## Computed band gap, ionisation energy and electron affinity for films with (001) faces that contain selenium

For 14 films with (001) faces that contain selenium, the following table gives the band gap, ionisation energy and electron affinity as calculated with r2SCAN in GPAW.

\begin{tabular}{lrrrrr}
\hline
crystal & crystal structure & film & band gap (eV) & ionisation energy (eV) & electron affinity (eV) \\
\hline
MgSe(001) & rock salt & 10.9 Å & 2.719 & 5.6 & 2.9 \\
CaSe(001) & rock salt & 14.7 Å & 2.649 & 5.0 & 2.4 \\
BaSe(001) & rock salt & 16.7 Å & 2.272 & 4.4 & 2.1 \\
Cs2Se(001) & Pnma & 21.4 Å & 2.107 & 2.9 & 0.8 \\
RbBSe3(001) & P2\_1/c & 8.9 Å & 1.954 & 4.8 & 2.8 \\
Pb3Se2S(001) & Immm & 12.8 Å & 1.193 & 4.8 & 3.7 \\
KHgSe(001) & C2/m & 21.7 Å & 1.068 & 3.4 & 2.3 \\
PbSe(001) & rock salt & 9.3 Å & 1.039 & 4.6 & 3.6 \\
SnSe(001) & rock salt & 12.0 Å & 0.904 & 4.3 & 3.4 \\
Pb4TeSe2S(001) & C2/m & 21.3 Å & 0.891 & 5.2 & 4.3 \\
RuSe2(001) & Pa-3 & 9.0 Å & 0.837 & 5.1 & 4.2 \\
PtSnSe(001) & P2\_13 & 9.5 Å & 0.602 & 5.2 & 4.6 \\
Pb3TeSe2(001) & Immm & 19.8 Å & 0.521 & 4.6 & 4.0 \\
RhPSe(001) & P2\_13 & 11.6 Å & 0.277 & 5.2 & 4.9 \\
\hline
\end{tabular}

The band gap and the electron affinity mostly pull in opposite directions here: a larger band gap usually comes with a smaller electron affinity. MgSe(001) goes against this: its band gap is larger than that of Cs2Se(001) (2.719 eV against 2.107 eV), yet its electron affinity is larger (2.9 eV against 0.8 eV). RbBSe3(001) and KHgSe(001) also go against the trend: RbBSe3(001) has the larger band gap (1.954 eV against 1.068 eV), yet its electron affinity of 2.8 eV is larger than the 2.3 eV of KHgSe(001). The electron affinity ranges from 0.8 eV for Cs2Se(001) up to 4.9 eV for RhPSe(001).